### Crystals that contain potassium: calculated Young's modulus and formation energy

The table below lists the Young's modulus and formation energy of 13 crystals that contain potassium. All values were calculated with PBEsol in VASP.

```
crystal    structure  Young's modulus (GPa)  formation energy (eV/atom)
KI         rock salt                   15.7                       -1.62
CsKZnSe2       P-4m2                   18.2                       -0.55
K2Na2PCl      Pmn2_1                   19.8                       -0.78
KNaPdH4        I-4m2                   21.2                       -0.27
KSnPBr2        P-6m2                   22.1                       -0.70
K2Na2Br2O     I4/mmm                   24.9                       -1.45
K2BrClO6         R3m                   29.6                       -0.80
K2PdAs2         Cmcm                   31.4                       -0.49
KAgO          I4/mmm                   36.9                       -0.82
KNa3O2         Pn-3m                   38.0                       -1.13
CsK3F4         Pm-3m                   38.4                       -2.67
KCu2Se2       I4/mmm                   41.8                       -0.53
KNbS3            R3m                   50.7                       -1.00
```

Knowing the formation energy of a crystal in this table does not allow a reliable guess at its Young's modulus. Among these crystals, the Young's modulus is highest for KNbS3 and lowest for KI, with values of 50.7 GPa and 15.7 GPa respectively.